With VASP, the density, Fermi velocity and volume per atom were computed at the HSE03 level for 7 elemental crystals, which are collected in the following table.

| crystal | structure | density (g/cm³) | mean Fermi velocity (×10⁵ m/s) | volume per atom (Å³) |
|---|---|---|---|---|
| Cu | fcc | 8.840 | 14.05 | 11.937 |
| Cu | hcp | 8.779 | 12.66 | 12.020 |
| Cu | bcc | 8.777 | 13.39 | 12.023 |
| Li | fcc | 0.564 | 9.02 | 20.439 |
| Li | R-3m | 0.563 | 8.76 | 20.479 |
| Li | hcp | 0.562 | 8.95 | 20.499 |
| Li | bcc | 0.560 | 9.59 | 20.565 |

- For most crystals in the table, a higher Fermi velocity is accompanied by a smaller volume per atom.
- One deviation is found for Li (bcc) and Li (R-3m). The Fermi velocity is 9.59 ×10⁵ m/s for Li (bcc) and 8.76 ×10⁵ m/s for Li (R-3m), while the volume per atom is 20.565 Å³ and 20.479 Å³, so the volume per atom of Li (bcc) is larger despite its higher Fermi velocity.
- The highest Fermi velocity in the table is found for Cu (fcc) (14.05 ×10⁵ m/s), the lowest for Li (R-3m) (8.76 ×10⁵ m/s).
- The 4 crystals that contain lithium have a mean Fermi velocity of 9.08 ×10⁵ m/s, the remaining ones a mean of 13.37 ×10⁵ m/s.